Values of Poisson's ratio, volume per atom, bulk modulus and Young's modulus calculated for crystals that contain sulfur

Calculated values of Poisson's ratio, volume per atom, bulk modulus and Young's modulus for 13 crystals that contain sulfur are collected in the table. All calculations used SevenNet-0+D3(BJ) and were run in SevenNet.

| crystal | Poisson's ratio | volume per atom (Å³) | bulk modulus (GPa) | Young's modulus (GPa) |
|---|---|---|---|---|
| LiBS2 (I-42d) | 0.35 | 14.593 | 64 | 57.4 |
| Sb2SeSI2 (Pmc2_1) | 0.33 | 30.103 | 20 | 21.3 |
| CdCS3 (R-3c) | 0.40 | 19.765 | 55 | 33.0 |
| Li3PSe2S2 (Fmm2) | 0.40 | 20.218 | 27 | 16.5 |
| Bi4Se3S3 (C2/m) | 0.34 | 26.985 | 43 | 41.2 |
| In4Se3S3 (P2/m) | 0.37 | 23.965 | 39 | 31.2 |
| In2HgS4 (I-4) | 0.33 | 25.490 | 32 | 33.7 |
| BaHfS3 (cubic perovskite) | 0.30 | 24.481 | 75 | 89.8 |
| MgZnCd2S4 (P3m1) | 0.36 | 22.981 | 61 | 50.1 |
| Sb4SeS3I4 (Pm) | 0.32 | 29.527 | 21 | 22.7 |
| ZrHf4S10 (C2/m) | 0.27 | 21.509 | 45 | 63.3 |
| WMo3Se2S6 (Imm2) | 0.30 | 17.862 | 58 | 69.5 |
| ZnBe2Cd3S6 (P1) | 0.34 | 19.865 | 70 | 68.0 |

Among these crystals, the bulk modulus is highest for BaHfS3 (75 GPa) and lowest for Sb2SeSI2 (20 GPa). Crystals with a higher Young's modulus tend to have a higher bulk modulus as well.

Bi4Se3S3 is an exception: its Young's modulus is higher than that of CdCS3 (41.2 GPa against 33.0 GPa), yet its bulk modulus is lower (43 GPa against 55 GPa). Comparing ZrHf4S10 with MgZnCd2S4 gives a further deviation, since ZrHf4S10 combines the higher Young's modulus (63.3 GPa, against 50.1 GPa for MgZnCd2S4) with the lower bulk modulus (45 GPa, against 61 GPa). Averaged over the 6 crystals that contain selenium, the bulk modulus is 35 GPa, against 57 GPa for the rest.

Calculations of this kind do not show whether all of these crystals can be made, and some of them exist only on paper.